Mean nearest-neighbour distance, density and band gap across crystals that contain lithium

I ran 6 crystals that contain lithium through the unnamed code at the HSE06 level. The table gives their mean nearest-neighbour distance, density and band gap. The mean atomic mass follows from the formula alone. The calculations don't give it.

| crystal | mean nearest-neighbour distance (Å) | mean atomic mass (u) | density (g/cm³) | band gap (eV) |
|---|---|---|---|---|
| LiInS2 (I-42d) | 2.4498 | 46 | 3.382 | 3.296 |
| Li2HgSiSe4 (I-42m) | 2.3927 | 70 | 4.832 | 2.200 |
| LiAlTe2 (P3m1) | 2.7564 | 72 | 4.573 | 1.231 |
| SrCa5Li3Pt3 (Cm) | 2.7805 | 75 | 4.278 | 0.000 |
| LiAlSe2 (I-42d) | 2.4356 | 48 | 3.435 | 3.968 |
| Li2Al2TeSe3 (C2) | 2.4645 | 54 | 3.624 | 3.526 |

Li2HgSiSe4 has the highest density, at 4.832 g/cm³. LiInS2 has the lowest, at 3.382 g/cm³. There is a rough trend. A higher density mostly comes with a higher mean atomic mass. Li2HgSiSe4 and SrCa5Li3Pt3 go against this. Li2HgSiSe4 has the higher density of the two (4.832 g/cm³ against 4.278 g/cm³), but its mean atomic mass is lower: 70 u against 75 u. SrCa5Li3Pt3 comes out less dense than Li2HgSiSe4. Its atoms are heavier, but its volume per atom is larger: 28.92 Å³ against 23.99 Å³. That is the whole reason. The calculations say nothing about whether each crystal can be made. Some of them exist only on paper.